## Films with (110) faces: electron affinity, minimum direct gap and ionisation energy

This table collects the calculated electron affinity, minimum direct gap and ionisation energy of 11 films with (110) faces. All values come from HSE06@PBE calculations carried out in GPAW 26.7.0. All crystal structures were relaxed beforehand with PBEsol.

```
crystal        crystal structure                    film  electron affinity (eV)  minimum direct gap (eV)  ionisation energy (eV)
InAlSb2(110)               I-42d                   6.7 Å                    4.45                      0.9                    5.03
GeSnTeSe(110)               P4mm                  11.8 Å                    3.56                      0.9                    4.41
Sn2SeS3(110)                Imm2                  15.7 Å                    5.07                      1.3                    6.41
SrSe(110)              rock salt                   6.6 Å                    2.34                      2.0                    4.35
ZnCdTe2(110)               I-42d                   4.5 Å                    2.94                      2.9                    5.84
ZrSiO4(110)                F-43m                  11.7 Å                    3.84                      3.0                    6.82
MgZnO2(110)               P4/mmm                  10.6 Å                    2.86                      4.3                    5.87
Li2S(110)           antifluorite                  16.0 Å                    1.66                      4.4                    6.10
Lu2Si2O7(110)               C2/m                   5.3 Å                    2.45                      5.4                    7.79
NaCl(110)              rock salt                  11.9 Å                    1.64                      5.7                    7.30
SrPbF4(110)                    –  8 Å, Pb at the surface                    1.49                      6.6                    7.21
```

On the whole, a larger minimum direct gap goes with a higher ionisation energy. Compare SrSe(110) with InAlSb2(110): the minimum direct gap is 2.0 eV for SrSe(110) and 0.9 eV for InAlSb2(110), so larger for SrSe(110), whereas the ionisation energy of SrSe(110), 4.35 eV, is lower than that of InAlSb2(110), 5.03 eV. At 7.79 eV, the ionisation energy of Lu2Si2O7(110) is the highest in the table. The ionisation energy of SrSe(110), at 4.35 eV, is the lowest.